The table below holds the ionisation energy, electron affinity and band gap of 9 films that contain arsenic. All values were calculated with SCAN in VASP. The geometries come from an earlier relaxation with r2SCAN.

```
crystal,crystal structure,film,ionisation energy (eV),electron affinity (eV),band gap (eV)
ZnSnAs2(110),I-42d,8.3 Å,5.06,4.5,0.59
NaBeAs(11-20),P6_3/mmc,7.6 Å,4.75,2.7,2.03
B3Sb2As(100),Imm2,7.2 Å,5.17,4.6,0.57
AlIn2AsP2(010),Cm,8.2 Å,5.51,3.8,1.68
GaAs(110),zinc blende,22.0 Å,5.07,4.1,0.99
In2AsP(11-20),R3m,6.3 Å,5.26,4.5,0.79
KSn2AsBr2(11-20),P-6m2,4.2 Å,4.60,3.2,1.41
Sr3As4(010),Fdd2,13.3 Å,3.50,2.6,0.85
Ga2SbAs(11-20),P3m1,10.6 Å,4.95,4.0,0.92
```

As a tendency, crystals whose electron affinity is larger also have a higher ionisation energy. An exception is ZnSnAs2(110): its electron affinity is larger than that of AlIn2AsP2(010) (4.5 eV against 3.8 eV), yet its ionisation energy is lower (5.06 eV against 5.51 eV). The ionisation energy of AlIn2AsP2(010), 5.51 eV, is the highest in the table, and that of Sr3As4(010), 3.50 eV, is the lowest.